For 14 crystals of space group P-6m2, the formation energies were calculated with PBE in CP2K. The results are given in the following table. It should be kept in mind that the mean atomic mass follows from the composition and was not calculated.

\begin{tabular}{lrr}
\hline
crystal & mean atomic mass (u) & formation energy (eV/atom) \\
\hline
Hf2SO & 101.26 & -1.7876 \\
TaW2MoP4 & 96.06 & -0.6226 \\
W5MoN6 & 91.60 & -0.2230 \\
Cs4SnPCl3 & 87.52 & -1.2297 \\
SrCdP & 77.00 & -0.5322 \\
Cd3Sn3B2C2 & 73.90 & 0.9929 \\
InAgPCl & 72.28 & -0.0278 \\
GaInNi2Cu2 & 71.50 & -0.0271 \\
TaVN2 & 64.98 & -1.1577 \\
Zr2HfTiN4 & 58.10 & -1.7230 \\
MgTiIn2N4 & 44.73 & -0.3680 \\
Al9CdFeMo & 42.25 & -0.0461 \\
AlGaIn2O6 & 42.23 & -1.9252 \\
HfTi5N6 & 41.82 & -1.6470 \\
\hline
\end{tabular}

Comparing formation energy with mean atomic mass across the table does not reveal a consistent trend.

It should be kept in mind that these calculations do not show whether every crystal listed can be made. Some are known only on paper.